## Computed work function and density of states near the Fermi level for films with (110) faces

Each row of the table is one of 7 films with (110) faces, and the columns give the work function and density of states near the Fermi level. These values were obtained by calculation with LDA in SIESTA. The geometry of each crystal comes from an earlier relaxation with r2SCAN, a separate method.

| crystal | crystal structure | film | work function (eV) | DOS within 0.2 eV of the Fermi level (states/eV per atom) |
|---|---|---|---|---|
| Sc5NiAg4(110) | P4/mmm | 4.6 Å | 3.078 | 1.06 |
| AlNiCu(110) | I4mm | 6.2 Å | 4.896 | 0.43 |
| ZrAu2(110) | I4/mmm | 7.5 Å | 4.487 | 0.65 |
| VWGe4(110) | C2/m | 9.1 Å | 4.925 | 0.61 |
| Nb2PtRu(110) | P4/mmm | 6.0 Å | 4.492 | 1.06 |
| ScAg(110) | CsCl type | 12.0 Å | 3.278 | 1.01 |
| TiNbAl2Ru(110) | I4mm | 8.7 Å | 4.137 | 0.69 |

Sort the rows by density of states near the Fermi level and the work function mostly drops as you go, so a higher density of states near the Fermi level usually means a smaller work function. Nb2PtRu(110) and TiNbAl2Ru(110) run against this tendency. Nb2PtRu(110) has the higher density of states near the Fermi level of the two (1.06 states/eV per atom and 0.69 states/eV per atom), while its work function is larger (4.492 eV and 4.137 eV).